The values in the following table, the density of states near the Fermi level, work function and mean nearest-neighbour distance of 6 sheets that contain niobium, were obtained from r2SCAN+rVV10 calculations in VASP.

```
crystal           form  DOS within 0.2 eV of the Fermi level (states/eV per atom)  work function (eV)  mean nearest-neighbour distance (Å)
NbTe2     single layer                                                      0.978                 5.2                                 2.81
NbSe2     single layer                                                      0.917                 5.7                                 2.60
NbS2          2 layers                                                      0.921                 6.3                                 2.47
NbWSe2S2      2 layers                                                      0.382                 5.7                                 2.46
NbMoS4        2 layers                                                      0.411                 6.2                                 2.42
NbWS4         2 layers                                                      0.392                 6.1                                 2.42
```

Crystals with a larger mean nearest-neighbour distance tend to have a higher density of states near the Fermi level as well. Not every pair fits, however. Compared with NbMoS4, NbWSe2S2 has the larger mean nearest-neighbour distance, 2.46 Å against 2.42 Å, and still its density of states near the Fermi level of 0.382 states/eV per atom is lower than the 0.411 states/eV per atom of NbMoS4. NbS2 and NbWSe2S2 have nearly the same mean nearest-neighbour distance, 2.47 Å and 2.46 Å, but clearly different densities of states near the Fermi level, 0.921 states/eV per atom and 0.382 states/eV per atom.